Calculated band gaps for crystals of two elements

Here are 9 crystals of two elements together with their band gaps. These values are calculated, not measured: the method is B3LYP, and the program is PySCF 2.15.1. All crystal structures were first relaxed with r2SCAN+D3(BJ), and the calculations were then done on those structures. Note the difference in kind here: the mean atomic mass comes from the formula alone, not from the calculations.

```
crystal            mean atomic mass (u)  band gap (eV)
Bi2Te3 (R-3m)                     160.2            1.2
ZrSe2 (P4_2/nmc)                   83.1            1.6
HfS2 (CdI2 type)                   80.9            2.4
HfS2 (P2_1/m)                      80.9            2.5
HgS (P3_221)                      116.3            2.7
HfSe2 (CdI2 type)                 112.1            1.7
Sb2Te3 (R-3m)                     125.3            0.7
ZrSe2 (CdI2 type)                  83.1            1.4
HCl (Cmc2_1)                       18.2            9.4
```

If we sort by band gap, HCl comes out on top with 9.4 eV and Sb2Te3 ends up last with 0.7 eV. Comparing the columns, crystals with a higher mean atomic mass mostly have a smaller band gap. A departure from this is found for HgS and ZrSe2 (P4_2/nmc). Although the mean atomic mass of HgS is higher (116.3 u versus 83.1 u), its band gap is larger (2.7 eV versus 1.6 eV).